In this example we look at 9 films with (110) faces. For each of them the table gives the mean nearest-neighbour distance, band gap and electron affinity, all calculated with PBE using CP2K 2026.2.

\begin{tabular}{lrrrrr}
\hline
crystal & crystal structure & film & mean nearest-neighbour distance (Å) & band gap (eV) & electron affinity (eV) \\
\hline
TiO2(110) & P4\_2/mnm & 9.7 Å & 1.9019 & 1.3 & 6.14 \\
SiGeO4(110) & I4\_1md & 4.3 Å & 1.7562 & 2.8 & 6.00 \\
HfSnS4(110) & Imma & 10.4 Å & 2.4781 & 1.0 & 5.39 \\
GaCuSe2(110) & I-42d & 5.9 Å & 2.4037 & 0.7 & 4.64 \\
SiO2(110) & C222\_1 & 13.1 Å & 1.5950 & 2.0 & 4.59 \\
AgGaS2(110) & I-42d & 8.2 Å & 2.3261 & 1.6 & 4.25 \\
InAs(110) & zinc blende & 8.7 Å & 2.6665 & 0.8 & 4.11 \\
CdSe(110) & zinc blende & 6.6 Å & 2.6481 & 1.5 & 4.11 \\
InP(110) & – & 8 Å, P at the surface & 2.5457 & 1.2 & 3.98 \\
\hline
\end{tabular}

The electron affinity and the mean nearest-neighbour distance generally move in opposite directions here: where the electron affinity is larger, the mean nearest-neighbour distance is usually smaller. We should not expect the rule to hold for every pair. For TiO2(110) and SiO2(110), the electron affinity values are 6.14 eV and 4.59 eV, so TiO2(110) has the larger one, but the mean nearest-neighbour distance values are 1.9019 Å and 1.5950 Å, and the mean nearest-neighbour distance of TiO2(110) is larger. If we separate the crystals that contain oxygen from the others, we find a mean electron affinity of 5.58 eV for these 3 and 4.41 eV for the remaining ones.